Below are the ionisation energy, band gap and electron affinity of 12 films with (001) faces that contain germanium. We calculated them with HSE06@PBE, using GPAW. Before these calculations, each crystal structure had been relaxed with PBEsol.

```
crystal,crystal structure,film,ionisation energy (eV),band gap (eV),electron affinity (eV)
SiGe7(001),C2/m,"8.0 Å, H-capped",4.827,1.7,3.1
SiGe4(001),C2/m,"8.5 Å, H-capped",5.206,2.0,3.2
Ge(001),P4_32_12,"10.5 Å, H-capped",5.312,1.7,3.6
Ge2PbSe3(001),–,"9 Å, Ge at the surface",5.505,1.1,4.4
PbGeO3(001),C2/m,6.7 Å,6.733,3.0,3.8
Ge3Sn2O10(001),–,"7 Å, Sn at the surface",7.069,1.9,5.2
SiGeN2O(001),P2_1,19.2 Å,7.469,4.3,3.2
GeSnO4(001),P2_1/c,5.1 Å,8.732,2.6,6.2
Si3GeO8(001),Immm,9.1 Å,8.833,4.1,4.7
ZrGeO4(001),I4_1/a,13.2 Å,8.838,5.9,2.9
HfGeO4(001),I4_1/a,10.5 Å,8.867,5.6,3.3
SiGeO4(001),C2,6.3 Å,9.515,4.7,4.8
```

Of all the crystals here, ZrGeO4(001) has the largest band gap: 5.9 eV. At the other end sits Ge2PbSe3(001), with 1.1 eV. Here band gap and ionisation energy mostly rise together. A larger band gap usually comes with a higher ionisation energy. Compare SiGe4(001) and Ge2PbSe3(001). SiGe4(001) has the larger band gap, 2.0 eV against 1.1 eV. But its ionisation energy, 5.206 eV, is lower than the 5.505 eV of Ge2PbSe3(001).